I ran r2SCAN calculations in the unnamed code on 12 crystals of space group P6/mmm, and the table below collects their density and volume per atom. The mean atomic mass needs no calculation. It is fixed by the formula.

| crystal | density (g/cm³) | mean atomic mass (u) | volume per atom (Å³) |
|---|---|---|---|
| MgB2 | 2.7 | 15.31 | 10 |
| InP | 5.1 | 72.90 | 24 |
| Hg3S | 7.6 | 158.46 | 35 |
| Pb | 10.7 | 207.20 | 32 |
| Bi | 11.0 | 208.98 | 32 |
| ZnS | 4.5 | 48.72 | 18 |
| Cd2Ru | 10.3 | 108.63 | 17 |
| Rb | 1.6 | 85.47 | 91 |
| Ni2Si | 7.4 | 48.49 | 11 |
| Hf2Si | 11.6 | 128.35 | 18 |
| Al2Ru | 6.1 | 51.68 | 14 |
| In | 7.1 | 114.82 | 27 |

Where the mean atomic mass is higher, the volume per atom is usually larger too. Hf2Si and Rb do not fit the tendency. With 128.35 u against 85.47 u, Hf2Si has the higher mean atomic mass, while its volume per atom of 18 Å³ is smaller than the 91 Å³ of Rb.